# Bulk modulus and elastic constant C44 for a set of crystals of space group P-6m2

This table lists the bulk modulus and elastic constant C44 of 15 crystals of space group P-6m2. All values were calculated with PET-OMAD-S in UPET 0.3.1.

| crystal | bulk modulus (GPa) | C44 (GPa) |
|---|---|---|
| WMo2C3 | 338 | 229.68 |
| TaMo4CN4 | 330 | 147.88 |
| Ru6WMo | 304 | 127.54 |
| NiIrRu2 | 303 | 114.74 |
| Hf3MoN4 | 269 | 124.56 |
| Zr5MoN6 | 245 | 124.51 |
| ZnSiN2 | 211 | 134.59 |
| Ti4AlInN2 | 142 | 97.78 |
| Al2CuAg | 105 | 29.88 |
| Al4P2S3 | 85 | 6.04 |
| Al4AsPS3 | 81 | 2.56 |
| Al4As2S3 | 78 | 1.39 |
| La2CdPtGe2 | 74 | 36.48 |
| LuMg6Sc | 43 | 21.59 |
| CsSr2AsI2 | 21 | 15.45 |

- The highest bulk modulus here is that of WMo2C3, 338 GPa, and the lowest is that of CsSr2AsI2, 21 GPa.
- Across the table, a higher bulk modulus tends to go with a higher elastic constant C44.
- NiIrRu2 and ZnSiN2 are an example where the tendency fails: the bulk modulus of NiIrRu2 is higher (303 GPa against 211 GPa), and still its elastic constant C44, 114.74 GPa, is lower than the 134.59 GPa found for ZnSiN2.
- Al4P2S3 and La2CdPtGe2 also go against the tendency. The bulk modulus of Al4P2S3 is 85 GPa and that of La2CdPtGe2 is 74 GPa, while their elastic constants C44 are 6.04 GPa and 36.48 GPa, so the elastic constant C44 of Al4P2S3 is lower.
- On average, the bulk modulus is 297 GPa for the 5 crystals that contain molybdenum, and 114 GPa for the rest.

Calculations of this kind do not tell us whether all of these crystals can actually be made. Some of them exist only on paper.